Computed defect formation energy and gap between filled and empty levels for point defects in crystals that contain aluminium

Below are 10 point defects in crystals that contain aluminium with their defect formation energy and gap between filled and empty levels, calculated with PBE using VASP.

| crystal | crystal structure | defect | defect formation energy (eV) | gap between filled and empty levels (eV) |
|---|---|---|---|---|
| Al2Ga2GeO8 | C2/m | Cu interstitial, cell of 27 atoms | 3.2 | 0.00 |
| AlGa5As6 | C222 | As vacancy (next to 1 Al and 3 Ga), cell of 23 atoms | 3.2 | 0.00 |
| Al3In3As5P | Pmm2 | As vacancy (site 5 of 5), cell of 23 atoms | 3.6 | 0.00 |
| AlInCdO4 | R3m | Al vacancy, cell of 27 atoms | 11.2 | 0.00 |
| Al2GaP3 | Cm | Ga vacancy (site 2 of 2), cell of 23 atoms | 3.4 | 0.15 |
| AlGa5Se6 | – | Se-on-Ga antisite (site 3 of 3), sheet, cell of 36 atoms | 2.6 | 0.19 |
| TaNbAl2N4O2 | P1 | N vacancy (site 4 of 4), cell of 29 atoms | 4.1 | 0.46 |
| AlF3 | R-3c | F vacancy, cell of 31 atoms | 2.0 | 1.19 |
| GaAlP2 | P-4m2 | Ga-on-Al antisite, cell of 32 atoms | 0.4 | 1.65 |
| AlGa2InO6 | Cm | In-on-Ga antisite (site 2 of 2), cell of 30 atoms | 1.4 | 2.00 |

As a rule, a higher defect formation energy comes with a smaller gap between filled and empty levels here, with some exceptions. The N vacancy in TaNbAl2N4O2 and the Cu interstitial in Al2Ga2GeO8 go against this. The N vacancy in TaNbAl2N4O2 has the higher defect formation energy (4.1 eV against 3.2 eV), yet its gap between filled and empty levels is larger (0.46 eV against 0.00 eV). These energies are for neutral defects, taking the pure elements as the source and sink of atoms.